Computed density and effective electron mass for crystals of four elements

This table collects r2SCAN results for the density and effective electron mass of 10 crystals of four elements. I performed the calculations with VASP.

| crystal | density (g/cm³) | electron mass (mₑ) |
|---|---|---|
| LaLuY2O6 (Pm) | 6.936 | 1.19 |
| Sr2NiSeO6 (I4/m) | 5.902 | 1.00 |
| La2ScInO6 (R3) | 6.386 | 0.94 |
| BaZr2SnO6 (Pmm2) | 6.007 | 0.84 |
| HfTi2Pb3O9 (P4/mmm) | 9.030 | 0.76 |
| SiGePbO6 (P2) | 4.246 | 0.67 |
| BaCaZr2O6 (Cmmm) | 5.341 | 0.54 |
| Cs2SnBr5Cl (I4mm) | 4.196 | 0.44 |
| SiGeN2O (Cm) | 3.712 | 0.40 |
| YMg2TaO6 (P4/mmm) | 4.959 | 0.30 |

Of all entries, LaLuY2O6 has the largest effective electron mass (1.19 mₑ) and YMg2TaO6 the smallest (0.30 mₑ). As a rule, though not without exceptions, the crystals with a larger effective electron mass are also those whose density is higher. Compare Sr2NiSeO6 and HfTi2Pb3O9. The effective electron mass of Sr2NiSeO6 is larger (1.00 mₑ against 0.76 mₑ), but its density is lower (5.902 g/cm³ against 9.030 g/cm³), contrary to the tendency.